**Calculated longitudinal speed of sound and density for crystals that contain copper**

All values of longitudinal speed of sound and density in this table come from SevenNet-0+D3(BJ) calculations performed with SevenNet 0.13.0 on 11 crystals that contain copper.

| crystal | structure | longitudinal speed of sound (km/s) | density (g/cm³) |
|---|---|---|---|
| NbCuO3 | R-3c | 6.793 | 6.0 |
| AlInCu2O4 | C2/m | 5.988 | 5.8 |
| AlInCu2O4 | P2/m | 5.920 | 5.8 |
| LiTa2CuO6 | R-3 | 5.876 | 8.0 |
| TaCuO3 | R-3c | 5.851 | 8.7 |
| CuBSeS | P-4 | 5.376 | 5.1 |
| GaInCu2O4 | P-3m1 | 5.369 | 6.2 |
| Y2InCu3O6 | C2/m | 5.147 | 5.4 |
| GaCuS2 | Ama2 | 4.818 | 4.4 |
| In4Cu3AgS8 | C2 | 4.078 | 4.9 |
| In2CuAgS4 | Ama2 | 3.875 | 4.9 |

With 6.793 km/s, NbCuO3 shows the highest longitudinal speed of sound in the table, while the lowest longitudinal speed of sound, 3.875 km/s, belongs to In2CuAgS4. There is a general tendency for the density to be higher where the longitudinal speed of sound is higher.

This does not hold for NbCuO3 compared with TaCuO3. With a higher longitudinal speed of sound, 6.793 km/s versus 5.851 km/s, NbCuO3 nonetheless has a lower density, 6.0 g/cm³ versus 8.7 g/cm³. The tendency is also broken by AlInCu2O4 (C2/m) and GaInCu2O4, since AlInCu2O4 (C2/m), despite its higher longitudinal speed of sound (5.988 km/s, compared with 5.369 km/s for GaInCu2O4), has a density of 5.8 g/cm³, which is lower than the 6.2 g/cm³ of GaInCu2O4. The crystals AlInCu2O4 (P2/m) and TaCuO3 have almost the same longitudinal speed of sound, 5.920 km/s and 5.851 km/s, but clearly different values of density, 5.8 g/cm³ and 8.7 g/cm³. Averaged over the 4 entries that contain sulfur, the longitudinal speed of sound is 4.537 km/s, whereas the remaining crystals average 5.849 km/s.